10 films with (001) faces are listed below with their work function, mean nearest-neighbour distance and surface energy. All values were calculated with PBEsol in GPAW.

| crystal | crystal structure | film | work function (eV) | mean nearest-neighbour distance (Å) | surface energy (J/m²) |
|---|---|---|---|---|---|
| Al4Cu(001) | I4/m | 3.9 Å | 4.36 | 2.5718 | 1.105 |
| HfC(001) | rock salt | 9.2 Å | 4.07 | 2.2611 | 1.991 |
| WMoSi4(001) | I4_1/amd | 3.9 Å | 4.49 | 2.4969 | 2.625 |
| CoPtSiGe(001) | P2_1 | 11.0 Å | 5.18 | 2.3593 | 1.096 |
| LuBi(001) | rock salt | 6.1 Å | 4.13 | 3.0666 | 0.556 |
| AgAu2Sn(001) | Cmcm | 9.9 Å | 4.67 | 2.8895 | 0.656 |
| Zn2PdPt(001) | Cmcm | 8.1 Å | 4.67 | 2.6038 | 1.739 |
| IrSi(001) | Pnma | 9.4 Å | 4.84 | 2.3848 | 2.498 |
| BaPb(001) | Cmcm | 12.0 Å | 2.97 | 3.3444 | 0.542 |
| Cu(001) | fcc | 10.7 Å | 4.67 | 2.5090 | 1.784 |

WMoSi4(001) has the highest surface energy in the table (2.625 J/m²), and BaPb(001) has the lowest surface energy (0.542 J/m²). A larger mean nearest-neighbour distance mostly goes with a lower surface energy in this table. Cu(001) runs against this: its mean nearest-neighbour distance is larger than that of CoPtSiGe(001) (2.5090 Å against 2.3593 Å), yet its surface energy is higher (1.784 J/m² against 1.096 J/m²). WMoSi4(001) compared with HfC(001) is an exception too. Although the mean nearest-neighbour distance of WMoSi4(001) is larger (2.4969 Å against 2.2611 Å), its surface energy is higher: 2.625 J/m² against 1.991 J/m². The 3 crystals that contain silicon have a mean surface energy of 2.073 J/m², the others one of 1.196 J/m².